This table gives the product of resistivity and mean free path and lattice parameter a of 9 crystals of space group I4mm. The values come from r2SCAN calculations run in VASP 6.6.1.

| crystal | resistivity × mean free path (×10⁻¹⁶ Ω m²) | a (Å) |
|---|---|---|
| WSiGe | 52.6 | 3.265 |
| Zr2NbCN2 | 9.2 | 3.229 |
| ZrHfTiN3 | 8.2 | 3.157 |
| HfWSi | 21.2 | 3.332 |
| HfTaNbN3 | 8.3 | 3.133 |
| HfTiNbN3 | 8.1 | 3.106 |
| WSiC | 7.5 | 2.960 |
| NbMo2CN2 | 9.1 | 3.027 |
| Ti2MoCN2 | 7.9 | 3.029 |

Among these crystals, the product of resistivity and mean free path is largest for WSiGe (52.6 ×10⁻¹⁶ Ω m²). It is smallest for WSiC (7.5 ×10⁻¹⁶ Ω m²). A larger product of resistivity and mean free path tends to go with a larger lattice parameter a. The rule does not hold for every pair. Against the trend, the lattice parameter a of NbMo2CN2 is smaller than that of ZrHfTiN3, at 3.027 Å against 3.157 Å. This holds although the product of resistivity and mean free path of NbMo2CN2 is larger, at 9.1 ×10⁻¹⁶ Ω m² against 8.2 ×10⁻¹⁶ Ω m². Split the table by whether the crystals contain silicon. The 3 that do have a mean product of resistivity and mean free path of 27.1 ×10⁻¹⁶ Ω m². The others average 8.5 ×10⁻¹⁶ Ω m².